Results for crystals of space group R3m that contain tellurium: density and volume per atom

For 14 crystals of space group R3m that contain tellurium, the table shows density and volume per atom. These are results of PET-MAD-S 1.6 calculations run in UPET 0.3.1. Mean atomic mass is taken from the formula rather than calculated.

| crystal | density (g/cm³) | mean atomic mass (u) | volume per atom (Å³) |
|---|---|---|---|
| ZnHg4Te5 | 7.33 | 150.6 | 34.1 |
| Pb5Te2Se2S | 7.89 | 148.1 | 31.2 |
| Hg2TeS | 7.58 | 140.2 | 30.7 |
| GaAuTe2 | 7.04 | 130.5 | 30.8 |
| MgCd3HgTe5 | 5.70 | 120.0 | 35.0 |
| ZnHgTeSe | 6.79 | 118.1 | 28.9 |
| InAuTeS | 6.95 | 117.9 | 28.1 |
| Pt4Te3SeS4 | 7.79 | 114.2 | 24.3 |
| GeSb2Te3Se | 6.48 | 111.1 | 28.5 |
| Cd2TeS | 5.31 | 96.1 | 30.0 |
| MgCdTeS | 4.28 | 74.1 | 28.7 |
| Zn2TeS | 5.04 | 72.6 | 23.9 |
| AlInTeC | 5.18 | 70.4 | 22.5 |
| SrCu4TeC | 6.90 | 68.8 | 16.5 |

As a rule, though with exceptions, a crystal with a higher mean atomic mass here also has a larger volume per atom. Not every pair follows the tendency. InAuTeS has a higher mean atomic mass than Cd2TeS (117.9 u and 96.1 u), but its volume per atom is smaller (28.1 Å³ and 30.0 Å³). Pt4Te3SeS4 is another exception. It has the higher mean atomic mass (114.2 u against 74.1 u for MgCdTeS), yet its volume per atom is smaller, at 24.3 Å³ against 28.7 Å³.